# Crystals with the Heusler structure: calculated Fermi velocity, density of states near the Fermi level and lattice parameter a

For 11 crystals with the Heusler structure I calculated the Fermi velocity, density of states near the Fermi level and lattice parameter a with PBE in Quantum ESPRESSO. The results are in the table that follows.

```
crystal	mean Fermi velocity (×10⁵ m/s)	DOS within 0.2 eV of the Fermi level (states/eV per atom)	a (Å)
Al2CoCu	5.431	0.532	5.8338
LiAl2Ni	9.283	0.251	5.8885
Al2CoIr	3.514	0.405	5.8923
Al2RhRu	7.959	0.292	5.9977
PtRu2W	3.679	1.079	6.2116
TiZnPt2	4.506	0.691	6.2512
Ta2CoMo	3.485	0.688	6.3106
LiPd2Bi	6.354	0.458	6.5649
ScInPd2	6.393	0.511	6.5902
ZnPd2Bi	7.613	0.300	6.6165
AgPd2Bi	7.191	0.397	6.6801
```

No crystal in the table exceeds AgPd2Bi in lattice parameter a (6.6801 Å), and none falls below Al2CoCu (5.8338 Å). I see no clear relation between Fermi velocity and lattice parameter a in this table. Averaged over the 4 crystals that contain palladium, the lattice parameter a is 6.6129 Å, against 6.0551 Å for the rest.